This table holds the gap between filled and empty levels, distance to the site's neighbours and change in volume per atom of 8 titanium-doped crystals. The numbers come from r2SCAN+D3(BJ) calculations run in VASP.

| crystal | crystal structure | defect | gap between filled and empty levels (eV) | mean distance to neighbours (Å) | change in volume (%) |
|---|---|---|---|---|---|
| Sb2Se3 | Pnma | Ti-doped, cell of 40 atoms | 0.380 | 2.64 | -1.8 |
| ZrSnSe4 | P-3m1 | Ti-doped, cell of 24 atoms | 0.061 | 2.60 | -1.8 |
| HfSnS4 | P-3m1 | Ti-doped, cell of 24 atoms | 1.032 | 2.46 | -1.7 |
| Zr2HfSe6 | P-31m | Ti-doped, cell of 27 atoms | 0.533 | 2.59 | -1.5 |
| ZrSe2 | CdI2 type | Ti-doped, cell of 27 atoms | 0.487 | 2.59 | -1.5 |
| BiSb3Te5Se | R3m | Ti-doped, cell of 30 atoms | 0.000 | 2.87 | -1.4 |
| Sb2Te2Se | R3m | Ti-doped, cell of 35 atoms | 0.000 | 2.76 | -1.2 |
| Zr2HfS6 | P-3m1 | Ti-doped, cell of 36 atoms | 0.995 | 2.47 | -1.1 |

As a rule, a larger distance to the site's neighbours comes with a smaller gap between filled and empty levels. There may be exceptions. Not all crystals follow it. Ti-doped Sb2Se3 has a larger distance to the site's neighbours than Ti-doped ZrSnSe4, 2.64 Å versus 2.60 Å. Its gap between filled and empty levels, however, is larger: 0.380 eV versus 0.061 eV.